For 15 crystals of space group Cm that contain sulfur, I calculated the band gaps with HSE06@PBE in GPAW, and the results are in the table below. All structures had been relaxed beforehand with PBE+D3(BJ). As for the mean atomic mass, that is taken from the formula rather than calculated.

| crystal | band gap (eV) | mean atomic mass (u) |
|---|---|---|
| In2Se2S | 1.21 | 83.9 |
| Hf5Se7S3 | 1.22 | 102.8 |
| Hf5Se4S6 | 1.26 | 93.4 |
| Mo3Te2Se3S | 1.17 | 90.2 |
| BiSb3Te3SeS2 | 0.84 | 110.0 |
| WMoSe3S | 1.21 | 91.5 |
| As4Se3S3 | 1.19 | 63.3 |
| ZrHf2SeS5 | 1.57 | 76.4 |
| WMo2S6 | 1.30 | 63.1 |
| Hf3Se2S4 | 1.47 | 91.3 |
| YBi2SbS6 | 1.49 | 82.1 |
| In6TeSe2S3 | 0.99 | 89.2 |
| Ga6TeSe3S2 | 1.60 | 70.6 |
| GeSnSe2S2 | 0.72 | 68.9 |
| WMo3Se3S5 | 1.20 | 72.4 |

Looking at band gap, Ga6TeSe3S2 comes out highest at 1.60 eV and GeSnSe2S2 lowest at 0.72 eV. Between the band gap and the mean atomic mass there is no clear connection in these results. In2Se2S and Hf5Se7S3 have nearly the same band gap (1.21 eV and 1.22 eV), but clearly different values of the mean atomic mass: 83.9 u against 102.8 u.